Computed Debye temperature, bulk modulus and mean nearest-neighbour distance of selected crystals that contain nickel

In the table, calculated values of the Debye temperature, bulk modulus and mean nearest-neighbour distance are given for 17 crystals that contain nickel. The calculations were performed with LAMMPS 22 Jul 2025 at the EAM level.

| crystal | elastic Debye temperature (K) | bulk modulus (GPa) | mean nearest-neighbour distance (Å) |
|---|---|---|---|
| NiCu7Ag2Pt2 (Pmmm) | 238.87 | 107.39 | 2.58 |
| Zr3Al3NiCu2 (P-62m) | 300.23 | 119.45 | 2.60 |
| TaCo3Ni3Mo (Pm) | 297.79 | 134.26 | 2.50 |
| Fe2NiCu2 (Immm) | 330.64 | 134.71 | 2.51 |
| FeCoNiCu (Pmn2_1) | 377.08 | 138.86 | 2.49 |
| NiPd (NiAs type) | 289.08 | 145.70 | 2.64 |
| Fe2CoNi (P-6m2) | 348.42 | 148.02 | 2.51 |
| Ni3Pd (P4/mmm) | 361.75 | 155.06 | 2.51 |
| FeCo3Ni (Cm) | 386.82 | 165.82 | 2.50 |
| Co4NiCu2Pt (P2/m) | 342.34 | 170.44 | 2.51 |
| Co2NiPd (P2_1/m) | 346.19 | 170.80 | 2.51 |
| Ta8NiPt3 (P422) | 234.55 | 179.85 | 2.65 |
| CoNi5Pt2 (Immm) | 332.90 | 203.82 | 2.53 |
| CoNiPt (Imm2) | 290.99 | 204.77 | 2.53 |
| FeNiPt2 (P4/mmm) | 262.95 | 211.72 | 2.60 |
| Fe2Co5NiPt8 (I-42m) | 281.12 | 220.58 | 2.57 |
| CoNiPt4 (P4/mmm) | 271.73 | 243.98 | 2.60 |

A tendency is observed for the Debye temperature to be lower where the mean nearest-neighbour distance is larger. NiPd goes against this: its mean nearest-neighbour distance is larger than that of NiCu7Ag2Pt2 (2.64 Å against 2.58 Å), yet its Debye temperature is higher (289.08 K against 238.87 K). An exception is likewise recorded for Fe2CoNi relative to TaCo3Ni3Mo. The larger mean nearest-neighbour distance belongs to Fe2CoNi, at 2.51 Å against 2.50 Å, yet a Debye temperature of 348.42 K is obtained for Fe2CoNi, which is higher than the 297.79 K of TaCo3Ni3Mo. A mean Debye temperature of 281.93 K is obtained for the 8 crystals that contain platinum, compared with 337.56 K for the rest.